Table of mean nearest-neighbour distance and density for crystals of space group I-42d

For 9 crystals of space group I-42d, the mean nearest-neighbour distance and density were calculated with CHGNet 0.3.0 in the chgnet package and collected in the table below. The mean atomic mass came from the formula alone and needed no calculation.

```
crystal  mean nearest-neighbour distance (Å)  mean atomic mass (u)  density (g/cm³)
GaAgSe2                               2.5166                  83.9            5.390
MgSiAs2                               2.4440                  50.6            3.530
ZnSiAs2                               2.4179                  60.8            4.537
MgGeP2                                2.4103                  39.7            2.924
AgGaS2                                2.3791                  60.4            4.551
CuInS2                                2.3711                  60.6            4.637
GaCuS2                                2.3056                  49.3            4.292
BeSiAs2                               2.2983                  46.7            3.999
AlCuS2                                2.2957                  38.7            3.429
```

GaAgSe2 showed the largest mean nearest-neighbour distance in the table (2.5166 Å), while the smallest mean nearest-neighbour distance, 2.2957 Å, was found for AlCuS2. The table showed a tendency for crystals of larger mean nearest-neighbour distance to have a higher mean atomic mass. An exception was MgSiAs2: its mean nearest-neighbour distance of 2.4440 Å was larger than the 2.3711 Å of CuInS2, yet its mean atomic mass, 50.6 u, was lower than that of CuInS2, 60.6 u. The mean nearest-neighbour distance was almost equal for ZnSiAs2 (2.4179 Å) and MgGeP2 (2.4103 Å), whereas the mean atomic mass was distinctly different (60.8 u and 39.7 u).